Crystals of four elements and their calculated minimum direct gaps

The table gives the minimum direct gaps calculated for 15 crystals of four elements. The calculations were performed with CP2K at the rev-vdW-DF2 level. The crystal structures had been relaxed beforehand with PBEsol. The mean atomic mass was obtained from the formula and not from the calculations.

```
crystal      structure  mean atomic mass (u)  minimum direct gap (eV)
Ga2Tl2Te3Se       Fmm2                 126.2                      0.2
Cs2GeSnI6          R3m                 121.9                      0.3
LiBiTeSe        Pmn2_1                 105.6                      1.1
Ta3NbSe16I2       F222                  97.9                      0.2
Ga5Sb2AsP2          Cm                  72.9                      0.3
ZnCd2SeS2        I-4m2                  72.2                      0.9
Mg2Sn2SeS3          Pm                  57.6                      0.7
LiHf2InO6         Pmm2                  57.5                      2.3
Mg3TeSeS          P3m1                  51.9                      1.2
YSc2In2N5         Immm                  47.8                      1.2
Rb2Al2Sb2O7      P-3m1                  44.6                      3.6
Sr2TiSnO6       P4/mmm                  43.8                      3.1
Ga2InB2P5        I-4m2                  43.1                      0.5
Y2Sc2GaN5          R3m                  40.7                      1.1
ScAlGaN3          P3m1                  30.6                      2.6
```

A mean minimum direct gap of 3.0 eV is obtained for the 3 crystals that contain oxygen, and one of 0.9 eV for the remaining crystals. A larger minimum direct gap is generally accompanied by a lower mean atomic mass, although the trend is not strict.

Contrary to this tendency, LiHf2InO6 has a larger minimum direct gap than Ga2InB2P5 (2.3 eV against 0.5 eV), while its mean atomic mass is higher (57.5 u against 43.1 u). Another deviation is observed for Rb2Al2Sb2O7, whose minimum direct gap is larger than that of Y2Sc2GaN5 (3.6 eV versus 1.1 eV). Nevertheless, the mean atomic mass obtained for Rb2Al2Sb2O7, 44.6 u, is higher than the 40.7 u found for Y2Sc2GaN5.